**Calculated values of volumes per atom: crystals that contain oxygen**

The following values of volumes per atom for 14 crystals that contain oxygen are calculated, not measured. The calculations used PET-OMAD-S as implemented in UPET. The mean atomic mass given for each crystal follows from its formula alone.

```
crystal	mean atomic mass (u)	volume per atom (Å³)
Ta2Pb3O8 (C2)	85.50	14.98
LaLu2YO6 (Pm)	67.38	13.85
W2MoS6O3 (Cmmm)	58.67	22.51
PbCO3 (Pnma)	53.44	14.69
LaLuAl2O6 (R32)	46.38	10.57
SrMoO3 (cubic perovskite)	46.31	12.36
Sr2GaSbO6 (Fm-3m)	46.27	12.24
HfSiO4 (P-6m2)	45.10	22.90
ScInCu2O4 (C2/m)	43.86	13.13
ZrHfTiGeO8 (I-4)	43.18	10.42
GeSnO4 (Pmn2_1)	42.56	10.77
Li2HfMoO6 (C2)	38.43	12.05
Ti3NbO8 (P2/m)	30.37	10.66
VO2 (P4_2/mnm)	27.65	9.50
```

On the whole, the mean atomic mass tends to be higher where the volume per atom is larger. HfSiO4 and LaLu2YO6 run against this trend. The volume per atom of HfSiO4 is larger (22.90 Å³ versus 13.85 Å³), while its mean atomic mass is lower (45.10 u versus 67.38 u). HfSiO4 has the largest volume per atom in the table, at 22.90 Å³, while VO2 has the smallest, at 9.50 Å³. Ta2Pb3O8 and PbCO3 have almost the same volume per atom (14.98 Å³ and 14.69 Å³) but clearly different values of mean atomic mass (85.50 u and 53.44 u).